Calculated mean nearest-neighbour distance and basal-plane product of resistivity and mean free path for crystals of space group R3m

VASP was used with PBEsol to calculate mean nearest-neighbour distance and basal-plane product of resistivity and mean free path. The calculations cover 13 crystals of space group R3m. The table below gives the results. The mean atomic mass is not a calculated result. It follows directly from the chemical formula.

| crystal | mean nearest-neighbour distance (Å) | mean atomic mass (u) | basal-plane product of resistivity and mean free path (×10⁻¹⁶ Ω m²) |
|---|---|---|---|
| TiCrC | 1.9904 | 37.29 | 10.9 |
| TiVMoC2 | 2.0737 | 43.76 | 13.9 |
| Al2CoCu | 2.4650 | 44.11 | 9.0 |
| NbSnC2 | 2.0993 | 58.91 | 23.0 |
| WSiC2 | 1.9271 | 58.99 | 13.2 |
| AlCu2Ag | 2.5699 | 65.49 | 9.9 |
| HfVMoC2 | 2.1139 | 69.88 | 16.3 |
| Ni2CuRu | 2.4754 | 70.50 | 5.4 |
| ZrAs | 2.6801 | 83.07 | 43.9 |
| RuWC | 2.1047 | 98.97 | 8.3 |
| Cu2AgPt | 2.5718 | 107.51 | 7.5 |
| WMoGe | 2.6633 | 117.47 | 13.3 |
| Hf2InC | 2.4630 | 120.95 | 15.5 |

The basal-plane product of resistivity and mean free path ranges from 5.4 ×10⁻¹⁶ Ω m² for Ni2CuRu to 43.9 ×10⁻¹⁶ Ω m² for ZrAs. The mean nearest-neighbour distance does not follow the basal-plane product of resistivity and mean free path in any clear way here. The mean basal-plane product of resistivity and mean free path is 8.0 ×10⁻¹⁶ Ω m² for the 4 crystals that contain copper and 17.6 ×10⁻¹⁶ Ω m² for all others.